The Young's modulus and Grüneisen parameter given here for 8 crystals of space group I-42d were obtained by calculation, with PET-OMAD-S as the method and UPET 0.3.1 as the code. The mean atomic mass is not a calculated result. It follows directly from the chemical formula.

| crystal | Young's modulus (GPa) | mean atomic mass (u) | Grüneisen parameter at 300 K |
|---|---|---|---|
| LiAlTe2 | 29 | 72.3 | 0.859 |
| InCuTe2 | 48 | 108.4 | 0.815 |
| In2AsP | 74 | 83.9 | 0.469 |
| GaCuS2 | 90 | 49.3 | 0.939 |
| BeSnAs2 | 91 | 69.4 | 0.621 |
| Al2AsP | 100 | 40.0 | 0.430 |
| GaAlP2 | 111 | 39.7 | 0.453 |
| GaAlN2 | 269 | 31.2 | 0.784 |

Of the crystals in the table, GaAlN2 has the highest Young's modulus, at 269 GPa, and LiAlTe2 the lowest Young's modulus, at 29 GPa. The two properties tend to move in opposite directions: where the Young's modulus is higher, the mean atomic mass is usually lower.

One exception is InCuTe2 compared with LiAlTe2. Although the Young's modulus of InCuTe2 is higher, at 48 GPa against 29 GPa, its mean atomic mass of 108.4 u is higher than the 72.3 u of LiAlTe2. The 3 crystals that contain gallium have a mean Young's modulus of 157 GPa, while the remaining crystals average 68 GPa.